Below are longitudinal speed of sound, elastic constant C12 and estimated Vickers hardness of 13 crystals of space group I-4m2. All values were calculated with PET-OMAD-S using UPET.

| crystal | longitudinal speed of sound (km/s) | C12 (GPa) | estimated Vickers hardness (GPa) |
|---|---|---|---|
| AlIn6As7 | 4.1 | 25.1 | 3.95 |
| B3SbAs2 | 6.5 | 33.1 | 13.38 |
| Al3AsN2 | 7.5 | 111.5 | 8.08 |
| GaIn2SbAs2 | 3.8 | 23.8 | 3.43 |
| AlGa2SbAs2 | 4.6 | 24.0 | 5.00 |
| Al5As2P3 | 6.7 | 33.7 | 6.02 |
| Al3Ga2In2As7 | 4.7 | 27.0 | 4.71 |
| Al2BAsP2 | 7.2 | 48.4 | 7.30 |
| In3AsP2 | 4.5 | 28.4 | 4.40 |
| Al3SbAs2 | 5.1 | 26.4 | 4.89 |
| GaB2SbAs2 | 5.6 | 32.6 | 9.03 |
| Ga3SbAs2 | 4.3 | 22.0 | 5.12 |
| Ga2InSbAs2 | 4.1 | 22.2 | 4.26 |

As a rule, the entries with higher longitudinal speeds of sound also show higher elastic constants C12. The trend breaks for Al3SbAs2 and In3AsP2. Although the longitudinal speed of sound of Al3SbAs2 is higher, at 5.1 km/s against 4.5 km/s, its elastic constant C12 of 26.4 GPa is lower than the 28.4 GPa of In3AsP2. Al3AsN2 has the highest elastic constant C12 in the table, 111.5 GPa, and Ga3SbAs2 the lowest, 22.0 GPa.